For 10 crystals of space group C2/m that contain cobalt, the table gives formation energy and mean nearest-neighbour distance. The values come from PET-OMat-S calculations run in UPET.

| crystal | formation energy (eV/atom) | mean nearest-neighbour distance (Å) |
|---|---|---|
| Hf4CoIr7 | -0.6541 | 2.671 |
| Co2IrRu | 0.1003 | 2.577 |
| NbAl6Co | -0.2724 | 2.674 |
| Co3Ni | 0.0087 | 2.475 |
| CeYCo4Si4 | -0.7981 | 2.427 |
| Zr4CoIr7 | -0.6690 | 2.691 |
| FeCo2 | 0.0292 | 2.469 |
| Ti4CoIr7 | -0.4109 | 2.613 |
| Co5Ru | 0.1089 | 2.487 |
| Al3Co2 | -0.3688 | 2.406 |

No clear trend links mean nearest-neighbour distance to formation energy in this set. The formation energy changes without a fixed direction along Ti4CoIr7 -0.4109 eV/atom, Zr4CoIr7 -0.6690 eV/atom, Hf4CoIr7 -0.6541 eV/atom, in which a single element moves down its group.